Using VASP at the r2SCAN level, we computed the maximum gap near the Fermi level and outward shift of the neighbours of 17 point defects in crystals that contain silicon. The table collects these results.

```
crystal      crystal structure                                                       defect  max. gap near the Fermi level (eV)  mean outward shift of neighbours (Å)
Mg2Si             antifluorite                                 Mg vacancy, cell of 47 atoms                               0.495                                   0.1
Si7Sn                     Amm2                          Si-on-Sn antisite, cell of 32 atoms                               0.587                                  -0.2
SiGe3                     C2/m  Si-on-Ge antisite (next to 2 Ge and 2 Si), cell of 32 atoms                               0.634                                   0.0
Si6Ge                      R3m            Si-on-Ge antisite (site 2 of 2), cell of 42 atoms                               0.732                                   0.0
Si9Ge                      I-4                          Si-on-Ge antisite, cell of 40 atoms                               0.782                                   0.0
ZrSi3GeSnN8                R3m    N vacancy (next to 1 Ge, 2 Si and 1 Zr), cell of 27 atoms                               1.015                                   0.0
Si4SnC5                    I-4            Sn-on-C antisite (next to 4 Si), cell of 40 atoms                               1.020                                   0.4
SiGeSn2O8                 C2/m                          Si-on-Sn antisite, cell of 36 atoms                               2.080                                  -0.2
Si3N4                    I-43d                                  N vacancy, cell of 27 atoms                               2.117                                   0.0
SiGeSnN4                    Pm            Ge-on-Si antisite (site 1 of 2), cell of 28 atoms                               2.155                                   0.1
Zr2SiGeO8                  I-4                   O vacancy (next to 1 Si), cell of 23 atoms                               2.377                                  -0.2
Si3GeO8                     C2                   Si vacancy (site 1 of 2), cell of 23 atoms                               2.781                                  -0.2
Si4GeSnN8                   Pm            Ge-on-Si antisite (site 1 of 4), cell of 28 atoms                               3.255                                   0.1
Hf2SiGeO8                  I-4                   O vacancy (next to 1 Ge), cell of 23 atoms                               3.603                                  -0.3
SiGeO4                    Pnc2                          Ge-on-Si antisite, cell of 24 atoms                               4.128                                   0.1
SiO2                     P2_13                    O vacancy (site 2 of 2), cell of 23 atoms                               6.174                                  -0.4
Al2SiO5                    P-1            Al-on-Si antisite (site 1 of 2), cell of 32 atoms                               6.474                                   0.1
```

The maximum gap near the Fermi level ranges from 0.495 eV for the Mg vacancy in Mg2Si to 6.474 eV for the Al-on-Si antisite in Al2SiO5. Knowing the maximum gap near the Fermi level of a crystal here tells us little about its outward shift of the neighbours. The 7 crystals that contain oxygen have a mean maximum gap near the Fermi level of 3.945 eV, the others one of 1.279 eV.